This table covers maximum zone-centre phonon frequency without LO shift and basal-plane Drude plasma energy for 8 crystals of four elements. The numbers come from calculations. They were run in VASP with PBEsol. The mean atomic mass is not a calculated result. It follows from the formula.

```
crystal          mean atomic mass (u)  max. phonon at Γ, no LO shift (cm⁻¹)  basal-plane Drude plasma energy (eV)
Ti2NbCN2 (P3m1)                 38.11                                   661                                  6.32
AlInSbN (R3m)                   69.39                                   668                                  3.50
InCuAgPd (P3m1)                 98.16                                   218                                  6.61
AlCoIrW (P4mm)                 115.49                                   358                                  4.59
InNiAuSn (P3m1)                122.30                                   230                                  7.72
InAgAuSn (P3m1)                134.59                                   171                                  7.52
CuAuBiSb (P3m1)                147.81                                   196                                  7.65
InAuPtSn (P3m1)                156.40                                   185                                  7.87
```

InAuPtSn has the highest basal-plane Drude plasma energy in the table, at 7.87 eV. AlInSbN has the lowest, at 3.50 eV. There is a trend here. Where the basal-plane Drude plasma energy is higher, the mean atomic mass is mostly higher as well.

An exception is Ti2NbCN2 compared with AlInSbN. Its basal-plane Drude plasma energy is higher: 6.32 eV versus 3.50 eV. Its mean atomic mass is lower: 38.11 u versus 69.39 u. The mean basal-plane Drude plasma energy is 7.69 eV for the 4 crystals that contain gold. It is 5.25 eV for the remaining ones.